The table lists the calculated bulk modulus, Debye temperature, lattice parameter c and shear modulus of 9 crystals of space group C2/m that contain nitrogen. All values were obtained with MACE-MPA-0+D3(BJ) in MACE 0.3.16.

| crystal | bulk modulus (GPa) | elastic Debye temperature (K) | c (Å) | shear modulus (GPa) |
|---|---|---|---|---|
| Sc4AlInN6 | 218.58 | 792 | 5.4533 | 146 |
| Sc2AlGa2N5 | 215.87 | 673 | 7.4536 | 103 |
| YSc9Ga2N12 | 207.67 | 781 | 7.0647 | 139 |
| Y2Sc9GaN12 | 191.32 | 788 | 7.1699 | 144 |
| YSc2In3N6 | 186.02 | 592 | 6.5639 | 117 |
| Y2Sc2AlN5 | 184.87 | 711 | 7.9176 | 123 |
| LaSc4InN6 | 173.22 | 615 | 5.6451 | 107 |
| Y2InN3 | 160.40 | 525 | 5.8296 | 98 |
| YScIn2N4 | 156.22 | 522 | 5.8091 | 93 |

Across the table, the shear modulus mostly increases with the Debye temperature. Compared with YSc2In3N6, Sc2AlGa2N5 has a higher Debye temperature (673 K against 592 K) but a shear modulus that is lower (103 GPa against 117 GPa). This pair runs against the tendency. The shear modulus is highest for Sc4AlInN6, at 146 GPa, and lowest for YScIn2N4, at 93 GPa.